For 15 point defects in crystals that contain oxygen, the table lists distance to the site's neighbours and change in volume per atom as calculated at the rigid-ion Morse level in LAMMPS.

| crystal | crystal structure | defect | mean distance to neighbours (Å) | change in volume (%) |
|---|---|---|---|---|
| BaSnO3 | cubic perovskite | Sr-doped, cell of 35 atoms | 2.89 | -0.587 |
| Ba2ZrO4 | I4/mmm | Sr-doped, cell of 35 atoms | 2.87 | -0.702 |
| Sr3Ti2O7 | I4/mmm | Ca-doped, cell of 48 atoms | 2.74 | -0.540 |
| SrTiO3 | cubic perovskite | Mg-doped, cell of 35 atoms | 2.74 | -1.097 |
| SrO | rock salt | Ba-doped, cell of 32 atoms | 2.66 | 1.384 |
| CaMgSi2O6 | C2/c | Zn-doped, cell of 40 atoms | 2.12 | -0.368 |
| SnSiO4 | Cmmm | Zr-doped, +2% biaxial strain in the (001) plane, cell of 24 atoms | 2.08 | 0.595 |
| Mg2Zn3O5 | R3m | 11.1% Mn | 2.07 | 1.182 |
| Al2O3 | R-3c | Sc-doped, cell of 40 atoms | 2.04 | 2.841 |
| MnFe2O4 | I4_1/amd | Cr-doped, cell of 28 atoms | 2.01 | 0.263 |
| MgZn2O3 | Cmc2_1 | Ni-doped, cell of 24 atoms | 1.98 | 0.128 |
| TiO2 | P4_2/mnm | Ge-doped, cell of 24 atoms | 1.92 | -1.321 |
| GeSnO4 | Pmn2_1 | Si-doped, cell of 24 atoms | 1.87 | -4.155 |
| AlCuO2 | R-3m | Li-doped, cell of 28 atoms | 1.86 | 0.134 |
| GeO2 | P4_2/mnm | Si-doped, cell of 24 atoms | 1.85 | -1.363 |

There is no evident tendency linking change in volume per atom and distance to the site's neighbours among these entries. The distance to the site's neighbours is largest for Sr-doped BaSnO3 and smallest for Si-doped GeO2. Averaged over the 3 crystals that contain strontium, the distance to the site's neighbours is 2.71 Å. For the rest it is 2.13 Å.